# Minimum optical phonon frequency and minimum direct gap of crystals that contain oxygen

The table below lists the minimum optical phonon frequency and minimum direct gap of 19 crystals that contain oxygen, calculated with r2SCAN in the unnamed code.

| crystal | min. optical phonon at Γ (cm⁻¹) | minimum direct gap (eV) |
|---|---|---|
| Zn3CdO4 (Pmm2) | 66.9 | 0.684 |
| Zn3CdSO3 (Pm) | 43.6 | 0.687 |
| Sr2Ca2Sb2O (Imm2) | 65.4 | 1.405 |
| GaAgO2 (P3m1) | 21.6 | 1.821 |
| Cs2O (R-3m) | 50.7 | 1.872 |
| GeSnO4 (I4_1md) | 130.8 | 1.921 |
| Ti2ZnGeO6 (R3) | 66.5 | 2.000 |
| MgCd2WO6 (I4/m) | −182.0 | 2.394 |
| HfGeO4 (Pmn2_1) | 93.2 | 2.818 |
| SrTi2PbO6 (Amm2) | 27.9 | 2.955 |
| Ba2SbPO6 (Fm-3m) | −169.0 | 3.190 |
| ZrTiPb2O6 (Cm) | 32.4 | 3.210 |
| Ca2ZnWO6 (I4/m) | −139.2 | 3.457 |
| Cs3NbO8 (I-42m) | 41.1 | 3.540 |
| MgSnO3 (R-3) | 159.7 | 3.738 |
| La2O3 (R-3) | 96.9 | 4.258 |
| NbGaO4 (C2/m) | 110.8 | 4.303 |
| Sc2SiGeO7 (Cm) | 106.5 | 5.180 |
| BeSO4 (F-43m) | −144.3 | 6.769 |

The smallest minimum direct gap is obtained for Zn3CdO4 (0.684 eV) and the largest minimum direct gap for BeSO4 (6.769 eV). No consistent tendency linking minimum optical phonon frequency to minimum direct gap can be made out from these data. Any phonon frequency shown with a minus sign is imaginary. Its presence means that the structure cannot be regarded as stable in this form.